**Band gap and effective electron mass of selected crystals that contain tin**

For 6 crystals that contain tin, the band gap and effective electron mass given below were computed with FLEUR MaX-R8.1 at the PBE level. Prior to these calculations, all structures had been relaxed using LDA. The mean atomic mass is fixed by the chemical formula and therefore does not depend on the calculations.

```
crystal        structure  band gap (eV)  mean atomic mass (u)  electron mass (mₑ)
HfNiSn      half-Heusler            0.4                 118.6                0.50
HfPtSn      half-Heusler            1.0                 164.1                0.74
Zr2GeSnO8           Immm            2.0                  41.8                0.39
HfPdSn      half-Heusler            0.4                 134.5                0.49
Hf2AgIrSn2           R3m            0.8                 149.1                0.43
BaSn2PbO6         P4/mmm            1.5                  67.8                0.24
```

Among the crystals considered, HfPtSn has the largest effective electron mass (0.74 mₑ), while BaSn2PbO6 has the smallest (0.24 mₑ). In general, the effective electron mass is larger where the mean atomic mass is higher, although the relation is not strict.

This tendency is not without exceptions. Although Hf2AgIrSn2 has the higher mean atomic mass (149.1 u against 118.6 u for HfNiSn), its effective electron mass of 0.43 mₑ is smaller than that of HfNiSn, 0.50 mₑ. The series HfNiSn 0.50 mₑ, HfPdSn 0.49 mₑ, HfPtSn 0.74 mₑ, which differs only in one element of the same group, shows no uniform trend in effective electron mass.

Band gaps calculated with PBE are usually smaller than the measured values.